The following table contains the mean nearest-neighbour distance and density of 15 crystals of four elements. None of the values are measured. They were obtained from calculations with SevenNet-l3i5+D3(BJ) in SevenNet. The mean atomic mass is not a result of the calculations. It follows directly from the chemical formula.

```
crystal               mean atomic mass (u)  mean nearest-neighbour distance (Å)  density (g/cm³)
Cd3HgSe2S2 (P3m1)                       95                               2.5870            5.797
AlInSbAs (R3m)                          85                               2.5591            4.858
ZnCdTeSe (R3m)                          96                               2.5577            5.611
Al4GaAs2P3 (P1)                         42                               2.3716            3.305
CdCu2SnS4 (I-42m)                       61                               2.3403            4.836
Ba7CaSn8O24 (Pm-3m)                     58                               2.2418            6.795
NaLaHf2O6 (I-42m)                       61                               2.1645            7.698
ZrTi2Pb3O9 (Cmmm)                       64                               2.0998            8.024
Sr5Ta2Nb2O15 (P-3m1)                    51                               2.0696            6.277
KZr2AlO6 (Pmmm)                         34                               2.0351            3.899
Zn4SiSnO8 (I-4)                         38                               1.8468            5.038
TaBi2PO8 (P2/c)                         63                               1.8124            7.284
Al2SbPO8 (P222)                         28                               1.7252            3.121
Al2GaB3N6 (Cm)                          20                               1.6107            3.779
AgSbH4O4 (P2/m)                         30                               1.2581            4.696
```

In this set, Cd3HgSe2S2 stands at the top in mean nearest-neighbour distance, with 2.5870 Å, and AgSbH4O4 at the bottom, with 1.2581 Å. In general, the mean nearest-neighbour distance is larger where the mean atomic mass is higher, with some exceptions. Not every pair follows this rule. With 63 u against 42 u, TaBi2PO8 has a higher mean atomic mass than Al4GaAs2P3, but its mean nearest-neighbour distance is smaller: 1.8124 Å compared with 2.3716 Å. Another case that runs against the tendency involves ZrTi2Pb3O9 and CdCu2SnS4. The mean atomic mass is higher for ZrTi2Pb3O9, at 64 u, than for CdCu2SnS4, at 61 u, whereas the mean nearest-neighbour distance is smaller for ZrTi2Pb3O9 (2.0998 Å) than for CdCu2SnS4 (2.3403 Å).